For 14 crystals of space group P4mm, the formation energy, mean nearest-neighbour distance and density given in the table were obtained from rev-vdW-DF2 calculations performed with VASP.

| crystal | formation energy (eV/atom) | mean nearest-neighbour distance (Å) | density (g/cm³) |
|---|---|---|---|
| AgSn2SbBr8 | -0.6500 | 2.76 | 3.76 |
| MnPO3 | -1.0092 | 1.84 | 3.83 |
| MgCu3S4 | -0.3224 | 2.35 | 3.92 |
| LiSbO2 | -1.6583 | 2.00 | 4.57 |
| Mg2CdSnO4 | -1.7842 | 2.08 | 4.99 |
| GaInPI | -0.0418 | 2.83 | 5.24 |
| CuGe2Sn3O6 | -1.2025 | 2.12 | 5.67 |
| Cu3Sn5O8 | -1.1029 | 2.12 | 5.73 |
| GeSn5O6 | -1.4062 | 2.21 | 6.09 |
| Cd7SnSe6S2 | -0.5152 | 2.80 | 6.53 |
| Pb2SeS | -0.6046 | 3.00 | 7.80 |
| CuPbO2 | -0.9055 | 2.08 | 8.44 |
| Hf3Nb3CN5 | -1.4103 | 2.21 | 10.93 |
| TaAlRhRu | -0.6524 | 2.62 | 11.71 |

The formation energy and the mean nearest-neighbour distance tend to increase together, so that crystals whose formation energy is higher mostly show a larger mean nearest-neighbour distance. Not all pairs follow the trend. For MnPO3, the formation energy is higher than for Hf3Nb3CN5 (-1.0092 eV/atom against -1.4103 eV/atom), while the mean nearest-neighbour distance of MnPO3 (1.84 Å) is smaller than that of Hf3Nb3CN5 (2.21 Å). Among the crystals in the table, Pb2SeS has the largest mean nearest-neighbour distance (3.00 Å), whereas MnPO3 has the smallest (1.84 Å).